# Change in volume per atom and distance to the site's neighbours of point defects in crystals that contain mercury

Below, 9 point defects in crystals that contain mercury are listed together with their change in volume per atom and distance to the site's neighbours. All values were computed in VASP with PBEsol.

| crystal | crystal structure | defect | change in volume (%) | mean distance to neighbours (Å) |
|---|---|---|---|---|
| Zn7HgTe8 | Pm | 14.3% B | -3.766 | 2.40 |
| Li4HgP2 | R-3m | Mn-doped, cell of 28 atoms | -2.155 | 2.58 |
| CdHg4Te5 | R3m | S-doped, cell of 30 atoms | -1.954 | 2.60 |
| HgTe | zinc blende | Zn-doped, cell of 32 atoms | -1.321 | 2.66 |
| K2Hg2BiSb | P-6m2 | Ag-doped, cell of 24 atoms | -0.020 | 2.73 |
| ZnHgSe2 | P3m1 | Sb-doped, cell of 32 atoms | 0.605 | 2.65 |
| MgHgTe2 | R3m | Na-doped, cell of 28 atoms | 0.825 | 2.95 |
| Cd3Hg3Se4S2 | P3m1 | 25% Sb | 2.150 | 2.81 |
| K4HgP2 | R-3m | 25% Ba, +0.8% biaxial strain in the (0001) plane | 3.470 | 3.63 |

A larger distance to the site's neighbours is, for most entries, accompanied by a larger change in volume per atom. The trend does not hold for Zn-doped HgTe and Sb-doped ZnHgSe2. Although the distance to the site's neighbours of Zn-doped HgTe, 2.66 Å, is larger than that of Sb-doped ZnHgSe2, 2.65 Å, the change in volume per atom of Zn-doped HgTe (-1.321 %) is smaller than that of Sb-doped ZnHgSe2 (0.605 %). Averaged over the 4 crystals that contain tellurium, the change in volume per atom is -1.554 %. For the remaining crystals the mean is 0.810 %. The change in volume per atom ranges from -3.766 % for Zn7HgTe8 with 14.3% B to 3.470 % for K4HgP2 with 25% Ba.